**Density and formation energy of crystals that contain germanium**

The density and formation energy of 10 crystals that contain germanium were calculated with r2SCAN+rVV10 in the unnamed plane-wave code and are gathered in the table that follows.

| crystal | structure | density (g/cm³) | formation energy (eV/atom) |
|---|---|---|---|
| CaGeO3 | R-3 | 4.65 | -2.520 |
| ScNbGe2F6 | Amm2 | 4.55 | -2.392 |
| GeSn3O4 | P4mm | 6.28 | -1.339 |
| HfGe5N4O6 | Cm | 6.49 | -1.236 |
| Pd2Pt2SiGe | Cm | 12.33 | -0.564 |
| GePb3Se4 | C2/m | 6.98 | -0.376 |
| ZrFe6Ge4 | R-3m | 7.94 | -0.238 |
| Ga2GeTe4 | R-3m | 6.34 | -0.174 |
| InGe2SbTe5 | P3m1 | 6.34 | -0.151 |
| NiIrGe | P4/nmm | 13.75 | -0.147 |

The formation energy ranges from -2.520 eV/atom for CaGeO3 to -0.147 eV/atom for NiIrGe. On the whole, the density follows the formation energy. Where the formation energy is higher, the density is usually higher too. Among the crystals that break the pattern are InGe2SbTe5 and Pd2Pt2SiGe, where a higher formation energy for InGe2SbTe5 (-0.151 eV/atom against -0.564 eV/atom) goes with a lower density (6.34 g/cm³ against 12.33 g/cm³). Averaged over the 3 crystals that contain oxygen, the formation energy is -1.698 eV/atom, against -0.577 eV/atom for the rest.